The table lists the density of states near the Fermi level and Fermi velocity of 12 crystals of space group P4/mmm, calculated with PBEsol in Elk. The mean atomic mass followed directly from the chemical formula.

```
crystal  mean atomic mass (u)  DOS within 0.2 eV of the Fermi level (states/eV per atom)  mean Fermi velocity (×10⁵ m/s)
Zr2CN                   52.12                                                      0.249                             8.0
GaCuS2                  49.35                                                      0.366                             7.2
HfTiCN                  63.09                                                      0.282                             6.9
LaPbBi2                191.02                                                      0.607                             6.5
TiW3                   149.85                                                      0.678                             6.1
MnGa                    62.33                                                      0.465                             5.2
NiRuGe2                 76.26                                                      0.508                             4.2
Al2PtMo                 86.25                                                      0.656                             3.6
TiNbRu2                 85.73                                                      0.748                             3.6
TaCo2Rh                100.43                                                      0.830                             3.1
HfCo2Si                 81.11                                                      0.703                             3.0
NiPd                    82.56                                                      1.616                             2.8
```

Of all entries, the Fermi velocity was highest for Zr2CN (8.0 ×10⁵ m/s) and lowest for NiPd (2.8 ×10⁵ m/s). A higher Fermi velocity tended to go with a lower density of states near the Fermi level. LaPbBi2 and MnGa went against this. LaPbBi2 had the higher Fermi velocity, 6.5 ×10⁵ m/s against 5.2 ×10⁵ m/s, but its density of states near the Fermi level, 0.607 states/eV per atom, was higher than the 0.465 states/eV per atom of MnGa. A further exception appeared when TiW3 was compared with NiRuGe2. Despite the higher Fermi velocity of TiW3 (6.1 ×10⁵ m/s, against 4.2 ×10⁵ m/s for NiRuGe2), the density of states near the Fermi level of TiW3 came out higher: 0.678 states/eV per atom for TiW3 and 0.508 states/eV per atom for NiRuGe2.